Minimum direct gap, mean nearest-neighbour distance and density computed for crystals that contain tin

For 9 crystals that contain tin, the table reports minimum direct gap, mean nearest-neighbour distance and density as obtained from calculations with AM05. These calculations were carried out in Quantum ESPRESSO 7.5. The mean atomic mass is not a calculated result. It follows directly from the chemical formula.

| crystal | mean atomic mass (u) | minimum direct gap (eV) | mean nearest-neighbour distance (Å) | density (g/cm³) |
|---|---|---|---|---|
| HfSnPb2O6 (P4/mmm) | 81 | 2.43 | 2.212 | 9.72 |
| SnPbO3 (P4mm) | 75 | 2.00 | 2.139 | 8.98 |
| HfSnO4 (P-4m2) | 60 | 2.05 | 2.031 | 8.88 |
| HfSnO4 (Cmmm) | 60 | 2.24 | 2.077 | 8.06 |
| SnPbTe2 (R-3m) | 145 | 0.27 | 3.172 | 7.43 |
| GeSnO4 (Cmmm) | 43 | 0.83 | 1.931 | 6.51 |
| MgTa2SnO8 (Amm2) | 53 | 2.40 | 1.922 | 6.34 |
| ZrSnO4 (Cmmm) | 46 | 2.08 | 2.085 | 6.03 |
| SnO2 (P6_222) | 50 | 2.00 | 1.937 | 3.66 |

In most cases, a higher mean atomic mass goes with a higher density. One exception concerns SnPbTe2 and SnPbO3. Of the two, SnPbTe2 has the higher mean atomic mass, at 145 u compared with 75 u. Its density of 7.43 g/cm³ is nevertheless lower than the 8.98 g/cm³ found for SnPbO3. Although the atoms of SnPbTe2 are heavier than those of SnPbO3, SnPbTe2 is less dense. The reason is its volume per atom of 32.46 Å³, compared with 13.83 Å³. Density is mean atomic mass divided by this volume. A further exception is SnO2, which has a higher mean atomic mass than GeSnO4 (50 u against 43 u). Its density, however, is lower, at 3.66 g/cm³ against 6.51 g/cm³. The atoms of SnO2 are heavier, yet it is the less dense of the two. They take up more room, with a volume per atom of 22.77 Å³ against 10.85 Å³ for GeSnO4. This accounts for the difference, since density is mean atomic mass over volume per atom. At 9.72 g/cm³, the density of HfSnPb2O6 is the highest in the set. At 3.66 g/cm³, that of SnO2 is the lowest.